The table below lists the lattice parameter a, density of states near the Fermi level and c-axis product of resistivity and mean free path of 11 crystals of space group P-62m, which I calculated with PBEsol in the unnamed code.

```
crystal  a (Å)  DOS within 0.2 eV of the Fermi level (states/eV per atom)  c-axis product of resistivity and mean free path (×10⁻¹⁶ Ω m²)
TaN       5.18                                                      0.095                                                           36.47
Ta2NbN3   5.18                                                      0.126                                                           32.79
NbN       5.19                                                      0.145                                                           31.82
Ta2VN3    5.08                                                      0.203                                                           24.08
AlAg5     4.94                                                      0.278                                                            8.67
AlCu5     4.42                                                      0.291                                                            6.82
AlAu5     4.99                                                      0.294                                                            8.07
TaMo2N3   4.98                                                      0.527                                                            7.53
TaC       5.24                                                      0.588                                                           11.00
NiRu2     4.56                                                      1.147                                                            5.36
AlRu5     4.65                                                      1.240                                                            8.42
```

The c-axis product of resistivity and mean free path and the lattice parameter a mostly rise together in this table: a larger c-axis product of resistivity and mean free path usually goes with a larger lattice parameter a. For TaN and TaC, the trend is reversed: TaN has the larger c-axis product of resistivity and mean free path of the two (36.47 ×10⁻¹⁶ Ω m² and 11.00 ×10⁻¹⁶ Ω m²), but the lattice parameter a of TaN (5.18 Å) is smaller than that of TaC (5.24 Å). I also find the tendency broken for AlAg5 and AlAu5. Here AlAg5 has a c-axis product of resistivity and mean free path of 8.67 ×10⁻¹⁶ Ω m² and AlAu5 one of 8.07 ×10⁻¹⁶ Ω m², so the c-axis product of resistivity and mean free path of AlAg5 is larger, but the lattice parameter a of AlAg5 is smaller, at 4.94 Å against 4.99 Å. I obtain the largest c-axis product of resistivity and mean free path for TaN, with 36.47 ×10⁻¹⁶ Ω m², and the smallest for NiRu2, with 5.36 ×10⁻¹⁶ Ω m².